Calculated effective hole mass and refractive index of crystals that contain tellurium

For 17 crystals that contain tellurium, the table gives effective hole mass and refractive index. The values come from PBEsol calculations that I run in the unnamed plane-wave code. The column with the mean atomic mass needs no calculation beyond the formula.

| crystal | hole mass (mₑ) | mean atomic mass (u) | long-wavelength refractive index |
|---|---|---|---|
| TeO3 (R-3c) | 2.54 | 43.9 | 2.31 |
| BaSrTe4O12 (Amm2) | 2.31 | 51.5 | 2.16 |
| Cs2TeCl6 (Fm-3m) | 2.10 | 67.3 | 1.84 |
| K2AlInTe4 (I-42m) | 0.60 | 91.3 | 2.71 |
| KNaAl2Te4 (I422) | 0.53 | 78.3 | 2.70 |
| Ga4Te2SeS3 (Cm) | 0.51 | 70.9 | 2.64 |
| Li2Te (antifluorite) | 0.45 | 47.2 | 2.25 |
| CdPbTe2 (Pmc2_1) | 0.43 | 143.7 | 3.11 |
| Mg2AlCuTe4 (I-42m) | 0.43 | 81.2 | 2.75 |
| Mg2AlAgTe4 (I-42m) | 0.38 | 86.7 | 2.65 |
| MgBe4CdTe6 (P3) | 0.36 | 78.2 | 2.72 |
| Ba3SrTe4 (Pm-3m) | 0.35 | 126.3 | 2.50 |
| Li2YSbTe3Se (Pm) | 0.29 | 85.8 | 3.51 |
| Mg2Zn2CdTe5 (I-4m2) | 0.28 | 93.0 | 2.73 |
| AlAgSiTe2Se2 (C2) | 0.28 | 82.3 | 3.01 |
| Li2YSbTeSe3 (Pm) | 0.26 | 73.6 | 3.28 |
| ZnBe2Cd3Te6 (P1) | 0.23 | 98.9 | 2.92 |

The effective hole mass ranges from 0.23 mₑ for ZnBe2Cd3Te6 up to 2.54 mₑ for TeO3. Crystals with a higher refractive index mostly have a smaller effective hole mass, though not without exception. Compare K2AlInTe4 with Ba3SrTe4. The refractive index is 2.71 for K2AlInTe4 and 2.50 for Ba3SrTe4. The effective hole mass is 0.60 mₑ and 0.35 mₑ. So K2AlInTe4 has the higher refractive index and yet the larger effective hole mass.

The calculations do not tell us whether every one of these crystals can be made, and some are known only on paper.